# Calculated mean nearest-neighbour distance, work function, density of states near the Fermi level and surface energy for films with (110) faces that contain platinum

The table below lists the mean nearest-neighbour distance, work function, density of states near the Fermi level and surface energy of 11 films with (110) faces that contain platinum, calculated with PBEsol in the unnamed plane-wave code.

```
crystal        crystal structure    film  mean nearest-neighbour distance (Å)  work function (eV)  DOS within 0.2 eV of the Fermi level (states/eV per atom)  surface energy (J/m²)
Pt(110)                      fcc  12.5 Å                                 2.69                 5.4                                                      1.799                    2.3
MnCoNiPt(110)               Pmm2   8.5 Å                                 2.46                 5.0                                                      1.123                    2.1
CoCuPt2(110)                Pmmm   6.5 Å                                 2.58                 5.3                                                      1.065                    2.0
Fe5Ni4Pt(110)             P4/mmm   5.4 Å                                 2.44                 4.9                                                      0.968                    2.6
MnFeNiPt(110)               P4mm   5.7 Å                                 2.47                 4.8                                                      0.870                    2.3
VNiPt(110)                  Pmmm   4.3 Å                                 2.42                 5.0                                                      0.787                    2.2
MgNbPt2(110)              P4/mmm  10.1 Å                                 2.74                 4.4                                                      0.606                    2.2
GaPt(110)                  P2_13   3.5 Å                                 2.48                 4.7                                                      0.524                    1.4
PtIrSiGe(110)             Pmc2_1   9.3 Å                                 2.41                 4.7                                                      0.454                    1.6
YPt2Ge2(110)              P4/nmm   8.4 Å                                 2.57                 4.3                                                      0.421                    1.2
LaPt2Si2(110)             P4/nmm   8.5 Å                                 2.55                 4.1                                                      0.328                    1.4
```

Fe5Ni4Pt(110) has the highest surface energy in the table, at 2.6 J/m², whereas the lowest surface energy belongs to YPt2Ge2(110), at 1.2 J/m². There is a general tendency for the density of states near the Fermi level to rise with the surface energy: a higher surface energy mostly goes with a higher density of states near the Fermi level. The trend does not hold everywhere. Compare MnFeNiPt(110) and MnCoNiPt(110), with a surface energy of 2.3 J/m² and 2.1 J/m² respectively. Although MnFeNiPt(110) has the higher surface energy, its density of states near the Fermi level of 0.870 states/eV per atom is lower than the 1.123 states/eV per atom found for MnCoNiPt(110).